**Maximum shift of a host atom, defect formation energy and outward shift of the neighbours across a set of point defects in crystals that contain yttrium**

The table below lists the maximum shift of a host atom, defect formation energy and outward shift of the neighbours of 7 point defects in crystals that contain yttrium. All values were calculated with PET-OMat-S in UPET.

```
crystal    crystal structure                                              defect  max. shift of a host atom (Å)  defect formation energy (eV)  mean outward shift of neighbours (Å)
YCdPt                   I4mm                 Pt-on-Cd antisite, cell of 27 atoms                          0.396                          −1.1                                 0.013
Y2Sc2InN5               C2/m                  Sc-on-Y antisite, cell of 30 atoms                          0.077                          −0.3                                −0.069
YMg                    P-6m2   Mg-on-Y antisite (next to 12 Y), cell of 24 atoms                          0.059                           0.0                                −0.024
YGa5Co                P4/mmm  Co-on-Ga antisite (12-fold site), cell of 28 atoms                          0.169                           0.5                                −0.094
YRh2             cubic Laves                         Y vacancy, cell of 23 atoms                          0.442                           0.6                                −0.061
LaYPt4Si4               Cmmm   Si-on-Pt antisite (site 1 of 2), cell of 30 atoms                          0.053                           1.1                                −0.039
YScInN3                 P3m1                        In vacancy, cell of 23 atoms                          0.117                           4.6                                 0.113
```

The defect formation energy spans a range from −1.1 eV for the Pt-on-Cd antisite in YCdPt up to 4.6 eV for the In vacancy in YScInN3. These are the lowest and highest values in the table. If we compare the defect formation energy with the maximum shift of a host atom, no clear pattern appears. Knowing one of them here does not tell us much about the other. We treat the defects as neutral, and we give their energies for an exchange of atoms with the pure elements.